# Calculated change in volume per atom and density of states near the Fermi level of point defects in crystals that contain silicon

Calculations with LDA in Quantum ESPRESSO 7.5 give the change in volume per atom and density of states near the Fermi level listed below for 14 point defects in crystals that contain silicon.

<table>
<tr><th>crystal</th><th>crystal structure</th><th>defect</th><th>change in volume (%)</th><th>DOS within 0.4 eV of the Fermi level (states/eV per atom)</th></tr>
<tr><td>LaSi</td><td>Pnma</td><td>25% In</td><td>6.214</td><td>0.858</td></tr>
<tr><td>Ti3Co3Si2Ge</td><td>P-62m</td><td>16.7% As</td><td>0.409</td><td>0.733</td></tr>
<tr><td>TiSi</td><td>Pnma</td><td>25% Mg</td><td>4.923</td><td>0.557</td></tr>
<tr><td>Ta5Si3</td><td>I4/mcm</td><td>10% Nb</td><td>0.149</td><td>0.370</td></tr>
<tr><td>NiSi2</td><td>I4/mmm</td><td>25% Au, −0.75% biaxial strain in the (001) plane</td><td>7.844</td><td>0.354</td></tr>
<tr><td>HfTi3Si8</td><td>C222</td><td>Zr-doped, cell of 24 atoms</td><td>2.155</td><td>0.333</td></tr>
<tr><td>NiPdSi2</td><td>Pmm2</td><td>25% C</td><td>-3.069</td><td>0.328</td></tr>
<tr><td>CoNiSi2</td><td>Pmn2_1</td><td>25% Sb, −1.5% biaxial strain in the (100) plane</td><td>9.530</td><td>0.326</td></tr>
<tr><td>LaIrSi3</td><td>I4mm</td><td>16.7% Al</td><td>1.724</td><td>0.315</td></tr>
<tr><td>CoNiSi4</td><td>P4/mmm</td><td>25% As, −1% biaxial strain in the (001) plane</td><td>4.895</td><td>0.308</td></tr>
<tr><td>PtSi</td><td>Pnma</td><td>25% Sb</td><td>9.793</td><td>0.303</td></tr>
<tr><td>CoNi3Si8</td><td>Cmmm</td><td>12.5% As</td><td>3.899</td><td>0.283</td></tr>
<tr><td>TiNbSi4</td><td>F222</td><td>16.7% Zr</td><td>1.384</td><td>0.264</td></tr>
<tr><td>Si2GeC</td><td>P3m1</td><td>25% Ga</td><td>-0.539</td><td>0.184</td></tr>
</table>

In this set of crystals, the change in volume per atom does not follow the density of states near the Fermi level in any recognizable way.